## Electron affinity, ionisation energy and band gap of films that contain scandium: calculated values

The table below gives the electron affinity, ionisation energy and band gap of 18 films that contain scandium, calculated with PBEsol in VASP 6.6.1.

| crystal | crystal structure | film | electron affinity (eV) | ionisation energy (eV) | band gap (eV) |
|---|---|---|---|---|---|
| ScAl2P3(11-20) | P-6m2 | 3.6 Å | 4.64 | 5.14 | 0.5 |
| ScGaIn2N4(010) | – | 9 Å, Ga at the surface | 4.43 | 4.70 | 0.3 |
| ScGe2SbTe5(010) | Cm | 8.9 Å | 4.41 | 4.67 | 0.3 |
| ScVO4(101) | I4_1/a | 4.4 Å | 4.18 | 7.39 | 3.2 |
| ScInN2(010) | Pmc2_1 | 18.3 Å | 4.08 | 5.29 | 1.2 |
| YSc4AlN6(110) | – | 9 Å, Al at the surface | 3.86 | 4.07 | 0.2 |
| ScNbO4(001) | P2/c | 7.6 Å | 3.76 | 6.52 | 2.8 |
| Sc2InN3(100) | C2/m | 13.6 Å | 3.40 | 4.12 | 0.7 |
| YSc2In3N6(100) | – | 10 Å, Y at the surface | 3.24 | 3.50 | 0.3 |
| Sc2O3(0001) | P-3m1 | 5.5 Å | 3.18 | 7.10 | 3.9 |
| Sc2AlCu3O6(11-20) | – | 10 Å, Al at the surface | 3.06 | 5.26 | 2.2 |
| Sc3InN4(110) | P4/mmm | 9.0 Å | 2.96 | 3.96 | 1.0 |
| YScInN3(11-20) | P3m1 | 6.6 Å | 2.94 | 3.84 | 0.9 |
| ScAlCu2O4(010) | C2/m | 7.6 Å | 2.41 | 4.36 | 2.0 |
| Y2ScAlO6(11-20) | – | 8 Å, O at the surface | 2.40 | 6.09 | 3.7 |
| Sc4AlN5(110) | I4/m | 4.9 Å | 2.08 | 3.43 | 1.4 |
| Sc2SnO5(001) | Cmcm | 10.4 Å | 2.07 | 5.41 | 3.3 |
| Y3ScO6(0001) | – | 10 Å, Sc at the surface | 1.77 | 5.01 | 3.2 |

There is a general tendency for the band gap to be larger where the ionisation energy is higher. An exception can be seen in ScGaIn2N4(010), whose ionisation energy (4.70 eV) is higher than that of Sc4AlN5(110) (3.43 eV), while its band gap (0.3 eV) is smaller than that of Sc4AlN5(110) (1.4 eV). The largest band gap belongs to Sc2O3(0001) (3.9 eV), and the smallest band gap to YSc4AlN6(110) (0.2 eV).